**A table of computed band gaps for crystals of four elements**

Using mBJ in VASP, we computed the band gaps of 12 crystals of four elements. The table summarizes these results. We used structures relaxed previously with r2SCAN. Unlike the other columns, the mean atomic mass comes from the formula.

<table>
<tr><th>crystal</th><th>structure</th><th>mean atomic mass (u)</th><th>band gap (eV)</th></tr>
<tr><td>La2YAlO6</td><td>P-6m2</td><td>49</td><td>5.08</td></tr>
<tr><td>Zn2Pb3Se2S3</td><td>Cm</td><td>101</td><td>1.85</td></tr>
<tr><td>Ti3SnPb2O9</td><td>P4/mmm</td><td>55</td><td>1.68</td></tr>
<tr><td>YNbPb2O6</td><td>P4/mmm</td><td>69</td><td>1.93</td></tr>
<tr><td>HfSiGeO6</td><td>P2</td><td>42</td><td>7.29</td></tr>
<tr><td>NbInPb2O6</td><td>P4/mmm</td><td>72</td><td>1.58</td></tr>
<tr><td>MgVAsO6</td><td>Cm</td><td>27</td><td>2.94</td></tr>
<tr><td>SiGeSnO6</td><td>P2</td><td>35</td><td>5.42</td></tr>
<tr><td>In4SbAsP2</td><td>Pm</td><td>90</td><td>0.21</td></tr>
<tr><td>ScAlBN3</td><td>P3m1</td><td>21</td><td>3.78</td></tr>
<tr><td>Ga4TeSeS2</td><td>Fmm2</td><td>69</td><td>0.45</td></tr>
<tr><td>LaLuAl2O6</td><td>P2_1/c</td><td>46</td><td>3.65</td></tr>
</table>

A larger band gap usually goes with a lower mean atomic mass in this set. Compare La2YAlO6 with MgVAsO6. The band gap is larger for La2YAlO6 (5.08 eV against 2.94 eV). The mean atomic mass is higher for La2YAlO6 (49 u against 27 u). At 7.29 eV, HfSiGeO6 shows the largest band gap of the set. In4SbAsP2 shows the smallest, with 0.21 eV. The 8 crystals that contain oxygen have a mean band gap of 3.70 eV. The remaining crystals average 1.57 eV.